# Films that contain iodine compared by mean nearest-neighbour distance and band gap

This table holds calculated values of mean nearest-neighbour distance and band gap for 11 films that contain iodine. The calculations used PBEsol and were run in GPAW 26.7.0.

```
crystal          crystal structure                     film  mean nearest-neighbour distance (Å)  band gap (eV)
YTi2S4I(101)                P4/mmm                    8.3 Å                                2.412           0.00
Li3Cu2I5(001)                    –  15 Å, Cu at the surface                                2.762           0.56
CsRbSiI5Br(010)               Imm2                    7.9 Å                                2.841           0.67
InI(001)                         –  12 Å, In at the surface                                3.189           1.43
MgZnPI(11-20)                 P3m1                    6.4 Å                                2.402           1.61
LuCuIN(11-20)                 P3m1                    3.7 Å                                2.029           1.75
Tl3IBr2(11-20)               P-6m2                    4.5 Å                                3.083           2.57
RbI(110)                 CsCl type                   15.4 Å                                3.738           3.20
Cs3I2Br(110)                P4/mmm                    9.4 Å                                3.739           3.54
CsBaI3(010)                   Pnma                   10.5 Å                                3.420           3.62
BaI2(001)                     Pnma                   15.9 Å                                3.423           3.70
```

Crystals with a larger mean nearest-neighbour distance mostly have a larger band gap as well. Compare Li3Cu2I5(001) and LuCuIN(11-20): the mean nearest-neighbour distance is 2.762 Å for Li3Cu2I5(001) and 2.029 Å for LuCuIN(11-20), while the band gap is 0.56 eV and 1.75 eV. Against the tendency, the band gap of Li3Cu2I5(001) is smaller. The comparison of CsRbSiI5Br(010) with MgZnPI(11-20) gives one more exception. With 2.841 Å, the mean nearest-neighbour distance of CsRbSiI5Br(010) is larger than the 2.402 Å of MgZnPI(11-20), but the band gap of CsRbSiI5Br(010) is smaller, 0.67 eV against 1.61 eV. The mean nearest-neighbour distance spans from 2.029 Å for LuCuIN(11-20) to 3.739 Å for Cs3I2Br(110). For YTi2S4I(101) the mean nearest-neighbour distance is 2.412 Å and the band gap 0.00 eV. For MgZnPI(11-20) the values are 2.402 Å and 1.61 eV, close in the first and clearly different in the second.